Density and maximum zone-centre phonon frequency without LO shift, computed for crystals of 5 elements

Listed here are 15 crystals of 5 elements with their density and maximum zone-centre phonon frequency without LO shift. The values come from calculations with PET-OMAD-S, run in UPET 0.3.1. Mean atomic masses in the table come directly from the formulas, not from the calculations.

```
crystal	structure	density (g/cm³)	max. phonon at Γ, no LO shift (cm⁻¹)	mean atomic mass (u)
TaV2RuCN3	P3m1	9.706	703	55
Lu2Sc2Ga2InN7	Imm2	8.241	628	57
Au2HgSnSe3S	Cm	7.984	305	123
Hg3Pb3TeSe2S3	P31m	7.058	283	134
AgAuHgSiSe4	I-4	7.049	383	106
Zn2CdHg3Se3S3	P31m	6.608	294	98
AgAuHgSiS4	I-4	6.368	482	83
GaGe2Sb3Te4Se4	Cm	6.105	198	100
In2B2SbAs2P	C2	5.731	657	69
Zn3PbTeSe2S	Pm	5.731	314	90
CsRbPbI5Br	Imm2	5.005	131	127
CsRbGeI3Br3	C2	4.641	196	101
TiZnCuAgS4	I-4	4.369	404	52
Mg4ZrSi2SnN8	P1	4.056	857	30
Y3CuTeSeS3	P-6	3.402	359	70
```

The maximum zone-centre phonon frequency without LO shift and the mean atomic mass mostly move in opposite directions in this table. Au2HgSnSe3S runs against this tendency: its maximum zone-centre phonon frequency without LO shift of 305 cm⁻¹ is higher than that of GaGe2Sb3Te4Se4 (198 cm⁻¹), yet its mean atomic mass, 123 u, is higher than the 100 u of GaGe2Sb3Te4Se4. The maximum zone-centre phonon frequency without LO shift ranges from 131 cm⁻¹ for CsRbPbI5Br to 857 cm⁻¹ for Mg4ZrSi2SnN8. Split by whether they contain nitrogen, the crystals give mean maximum zone-centre phonon frequencies without LO shift of 729 cm⁻¹ for the 3 that do and 334 cm⁻¹ for the others.